We have now calculated the density and density of states near the Fermi level for 12 crystals of space group R-3m that contain germanium, using r2SCAN in VASP 6.6.1, and the results are collected in the table.

```
crystal,density (g/cm³),DOS within 0.2 eV of the Fermi level (states/eV per atom)
Ir4SiGe,15.7,0.82
Ta2GeC,12.8,0.56
W2GeC,13.9,0.54
GeBi2Te2Se2,7.5,0.40
NiMoGe4,7.5,0.39
GeSb2Se4,6.2,0.35
ScInGeO,5.5,0.34
CoNiGe4,7.6,0.29
GeSn,5.5,0.15
Ge2Sn3,5.5,0.14
ScGaGeO,5.1,0.12
ScAlGeO,4.1,0.10
```

None of the other crystals reaches the density of Ir4SiGe, which is 15.7 g/cm³, and none goes below that of ScAlGeO, which is 4.1 g/cm³. Where the density of states near the Fermi level is higher, the density is usually higher too.

A case that breaks the pattern is GeSb2Se4 next to CoNiGe4. Its density of states near the Fermi level is higher, 0.35 states/eV per atom compared with 0.29 states/eV per atom, and still its density is lower, 6.2 g/cm³ compared with 7.6 g/cm³. For ScAlGeO 4.1 g/cm³, ScGaGeO 5.1 g/cm³, ScInGeO 5.5 g/cm³, with one element swapped for the next one down the group, the density increases step by step. For the 3 crystals that contain oxygen, the density comes to 4.9 g/cm³ on average, against 9.1 g/cm³ for the remaining ones.